# Results for antimony-doped crystals: maximum atomic spin moment and gap between filled and empty levels

The table gives maximum atomic spin moment and gap between filled and empty levels of 6 antimony-doped crystals. These are calculated values, obtained with rev-vdW-DF2 in VASP.

\begin{tabular}{lrrrr}
\hline
crystal & crystal structure & defect & max. spin moment of an atom (μB) & gap between filled and empty levels (eV) \\
\hline
WMoSe4 & P-6m2 & Sb-doped, cell of 24 atoms & 0.197 & 0.00 \\
MoSe2 & P6\_3/mmc & Sb-doped, cell of 24 atoms & 0.234 & 0.00 \\
CrSiTe3 & R-3 & Sb-doped, cell of 30 atoms & 3.044 & 0.25 \\
SnCl2 & Pnma & Sb-doped, cell of 24 atoms & 0.333 & 0.58 \\
Mg3H4O5 & P-3m1 & Sb-doped, cell of 48 atoms & 0.272 & 0.04 \\
PbHClO & Pnma & Sb-doped, cell of 32 atoms & 0.325 & 0.52 \\
\hline
\end{tabular}

The maximum atomic spin moment ranges from 0.197 μB for Sb-doped WMoSe4 to 3.044 μB for Sb-doped CrSiTe3. Crystals with a larger gap between filled and empty levels mostly have a larger maximum atomic spin moment as well. Sb-doped SnCl2 and Sb-doped CrSiTe3 go against this. Sb-doped SnCl2 has the larger gap between filled and empty levels (0.58 eV against 0.25 eV), yet its maximum atomic spin moment is smaller: 0.333 μB against 3.044 μB.